Calculated band gap and maximum atomic spin moment of crystals that contain fluorine

The table lists the band gap and maximum atomic spin moment of 7 crystals that contain fluorine. All values were calculated with HSEsol in VASP 6.6.1. The crystal structures were relaxed beforehand with r2SCAN.

```
crystal,structure,band gap (eV),max. spin moment of an atom (μB)
VCuCl2F,P2/m,2.2,2.669
VCuBr2F,P2/m,2.0,2.676
VCuI2F,P2/m,1.4,2.677
CaFeSbF,P4/nmm,0.0,3.218
CrF2,P2_1/c,3.7,3.777
SrMnSbF,P4/nmm,1.6,4.269
BaMnSbF,P4/nmm,1.6,4.327
```

The range of the maximum atomic spin moment runs from 2.669 μB for VCuCl2F to 4.327 μB for BaMnSbF. The maximum atomic spin moment does not follow the band gap in any clear way. Neither rises nor falls with the other. Among the crystals that contain vanadium, 3 in all, the mean maximum atomic spin moment is 2.674 μB. Among the remaining ones it is 3.898 μB. The series VCuCl2F 2.669 μB, VCuBr2F 2.676 μB, VCuI2F 2.677 μB replaces one element by the next one down its group. The maximum atomic spin moment goes up every time.